Band gaps of crystals of four elements

This page collects calculated band gaps for 8 crystals of four elements. The calculations used HSE06 in VASP. The crystal structures were relaxed beforehand with PBE. The mean atomic mass is not a calculated result. It follows from the formula.

| crystal | mean atomic mass (u) | band gap (eV) |
|---|---|---|
| SrCaTi2O6 (P4/mmm) | 31.9 | 3.26 |
| BaBIF4 (F-43m) | 50.1 | 6.11 |
| MgHgAsBr (P3m1) | 94.9 | 0.62 |
| AlFePN (P3m1) | 32.0 | 0.00 |
| Zr2TiSnO8 (I-42m) | 39.8 | 3.64 |
| K2CuBiI6 (Fm-3m) | 111.2 | 1.09 |
| Y2TaNbO8 (P2) | 48.3 | 5.06 |
| NaCuH2O2 (Pccm) | 20.1 | 1.79 |

BaBIF4 has the largest band gap here (6.11 eV). AlFePN has the smallest (0.00 eV). The band gap does not follow the mean atomic mass in any obvious way. SrCaTi2O6 and AlFePN have nearly the same mean atomic mass, 31.9 u and 32.0 u. Their band gap differs clearly: 3.26 eV against 0.00 eV.